### Results for crystals of three elements: minimum direct gap and formation energy

Calculated minimum direct gap and formation energy are given for 13 crystals of three elements. The calculations used PBEsol and were run in Quantum ESPRESSO. The column of mean atomic mass is included for reference and is determined by composition alone.

```
crystal          minimum direct gap (eV)  mean atomic mass (u)  formation energy (eV/atom)
MgZnF4 (Cmmm)                      4.888                  27.6                       −2.92
ZnBe2Cl6 (C222)                    4.799                  32.9                       −1.27
Li5TaO5 (C2/m)                     3.876                  26.9                       −2.40
RbTaO3 (C2/m)                      3.684                  62.9                       −2.69
CdCO3 (R-3c)                       3.682                  34.5                       −1.41
Sc4GeO8 (C2/m)                     3.573                  29.3                       −3.12
HfPbO3 (R3m)                       2.986                  86.7                       −2.64
TiSn3O8 (P2)                       2.466                  44.3                       −2.07
Si3Ge3N8 (Imm2)                    2.094                  29.6                       −0.63
Zr3Si3N8 (Pm)                      1.891                  33.6                       −1.22
Na5In3O4 (Pm)                      1.065                  43.6                       −1.03
MgHgS2 (P3m1)                      0.696                  72.3                       −0.79
Pb2SeS (Pmn2_1)                    0.157                 131.4                       −0.54
```

The minimum direct gap and the formation energy broadly move in opposite directions: a larger minimum direct gap usually comes with a lower formation energy. A counterexample is ZnBe2Cl6 against Sc4GeO8: its minimum direct gap is larger (4.799 eV against 3.573 eV), but its formation energy of −1.27 eV/atom is higher than the −3.12 eV/atom of Sc4GeO8.